## Crystals of three elements: band gaps

We calculated the band gaps of 10 crystals of three elements with HSE06@PBE, using GPAW, and the results are listed below. The crystal structures had been relaxed with PBE before these calculations. We list the mean atomic mass for reference. It is obtained from the formula alone.

| crystal | structure | mean atomic mass (u) | band gap (eV) |
|---|---|---|---|
| NbInO4 | Pban | 45 | 4.0 |
| Si5GeN8 | I-4 | 23 | 5.1 |
| KBiTe2 | R-3m | 126 | 1.6 |
| LaAgO2 | P6_3/mmc | 70 | 4.2 |
| KTlI2 | P4/mmm | 124 | 3.3 |
| ZnGa2S4 | Aem2 | 48 | 2.9 |
| HfSiO4 | Pmma | 45 | 5.9 |
| Zn2CdSe3 | Imm2 | 80 | 1.7 |
| LiAgCl2 | Pmn2_1 | 46 | 3.9 |
| CdPbS2 | R3m | 96 | 2.0 |

The largest band gap in the table belongs to HfSiO4 (5.9 eV). The smallest band gap belongs to KBiTe2 (1.6 eV). On the whole, a larger band gap goes with a lower mean atomic mass in this table. Expect some exceptions. Not every pair follows this. For LaAgO2 the band gap is 4.2 eV and the mean atomic mass is 70 u. For LiAgCl2 they are 3.9 eV and 46 u. So the larger band gap here comes with the higher mean atomic mass. We see the same kind of exception with KTlI2 and Zn2CdSe3. With 3.3 eV, KTlI2 has a larger band gap than Zn2CdSe3 at 1.7 eV, but KTlI2 has a mean atomic mass of 124 u, which is higher than the 80 u found for Zn2CdSe3. Crystals that contain oxygen (3 of them) have a mean band gap of 4.7 eV, whereas the other crystals average 2.9 eV.